Films with (100) faces: minimum direct gap and electron affinity

The table lists the minimum direct gap and electron affinity of 10 films with (100) faces, all calculated with r2SCAN in the unnamed plane-wave code. The crystal structures were relaxed beforehand with PBEsol, a different method from the one used here.

```
crystal             crystal structure                     film  minimum direct gap (eV)  electron affinity (eV)
MgZn4O5(100)                      I-4                    7.2 Å                      1.8                     4.5
RuWO4(100)                    P-42_1m                    4.8 Å                      0.4                     4.9
HfSiO4(100)                    Pmn2_1                    6.0 Å                      4.6                     2.9
Zn5Te2S3(100)                      C2                    4.5 Å                      2.5                     3.7
Li3PS4(100)                     I-42m                   13.9 Å                      2.6                     3.5
HfTiO4(100)                      C2/m                   12.1 Å                      4.0                     3.6
Ga3In2As5(100)                  I-4m2                    8.2 Å                      1.3                     3.9
Y2O3(100)                        C2/m                   18.2 Å                      4.2                     1.3
GaInO3(100)                         –  13 Å, In at the surface                      2.5                     4.6
Cs3Rb3IBr2Cl3(100)               Cmm2                    8.7 Å                      4.4                     0.8
```

The largest electron affinity belongs to RuWO4(100), at 4.9 eV, and the smallest electron affinity to Cs3Rb3IBr2Cl3(100), at 0.8 eV. As the electron affinity goes up, the minimum direct gap mostly goes down. GaInO3(100) breaks this: its electron affinity is larger than that of Ga3In2As5(100), 4.6 eV against 3.9 eV, yet its minimum direct gap is larger, 2.5 eV against 1.3 eV.